Calculations with r2SCAN in the unnamed code were carried out for 11 films with (110) faces, and the resulting density of states near the Fermi level and work function are collected in the table. All structures were relaxed with PBEsol before these calculations were carried out.

| crystal | crystal structure | film | DOS within 0.2 eV of the Fermi level (states/eV per atom) | work function (eV) |
|---|---|---|---|---|
| Pd(110) | fcc | 5.5 Å | 2.07 | 4.983 |
| NiRu(110) | P4/mmm | 7.2 Å | 1.57 | 4.978 |
| FeCo2Ni3(110) | P4mm | 3.5 Å | 0.96 | 4.676 |
| CoPd(110) | Pmmm | 8.5 Å | 0.73 | 4.909 |
| MnFeNiPt(110) | P4mm | 7.6 Å | 0.61 | 4.636 |
| Fe2CoNiB2(110) | Fmm2 | 5.3 Å | 0.53 | 4.314 |
| TiWSi2Ge2(110) | F222 | 8.2 Å | 0.52 | 4.274 |
| AlNiCu(110) | I4mm | 10.3 Å | 0.49 | 4.879 |
| Nb5CN4(110) | I4/m | 9.9 Å | 0.41 | 3.092 |
| Hf4TiN5(110) | I4/mmm | 6.7 Å | 0.35 | 2.145 |
| Sr3Zn4Sb4(110) | Immm | 13.1 Å | 0.33 | 3.008 |

The highest density of states near the Fermi level in the table is found for Pd(110) (2.07 states/eV per atom), and the lowest density of states near the Fermi level for Sr3Zn4Sb4(110) (0.33 states/eV per atom). Where a crystal has a higher density of states near the Fermi level than another, its work function is in most cases larger as well. A counterexample is given by MnFeNiPt(110) and AlNiCu(110). Although MnFeNiPt(110) has the higher density of states near the Fermi level (0.61 states/eV per atom against 0.49 states/eV per atom), a smaller work function is obtained for it (4.636 eV against 4.879 eV).